Poisson's ratio and transverse speed of sound across crystals that contain manganese

For 9 crystals that contain manganese, the table gives the Poisson's ratio and transverse speed of sound as calculated with PET-OMat-S in UPET 0.3.1.

```
crystal       structure  Poisson's ratio  transverse speed of sound (km/s)
MnTe          rock salt           0.2950                              1.89
MnCu2SnSe2S2    P-42_1m           0.3380                              2.10
MnFe9PdPt            Pm           0.3351                              2.41
MnFePd6           Fm-3m           0.3248                              2.41
Nb2MnFe          P4/mmm           0.3369                              2.84
Mn2Ni5Pt         P4/mmm           0.2682                              2.97
MnFeCoNi9          P4mm           0.2755                              3.25
MgMnF6            Fm-3m           0.2784                              3.76
MnFeB            P4/mbm           0.2019                              4.13
```

Of all entries, MnFeB has the highest transverse speed of sound (4.13 km/s) and MnTe the lowest transverse speed of sound (1.89 km/s). Transverse speed of sound and Poisson's ratio mostly run opposite: a higher transverse speed of sound usually comes with a lower Poisson's ratio. Nb2MnFe goes against this: its transverse speed of sound is higher than that of MnTe (2.84 km/s against 1.89 km/s), yet its Poisson's ratio is higher (0.3369 against 0.2950).

Calculations like these leave open whether all the crystals can be made. Some of them exist only on paper.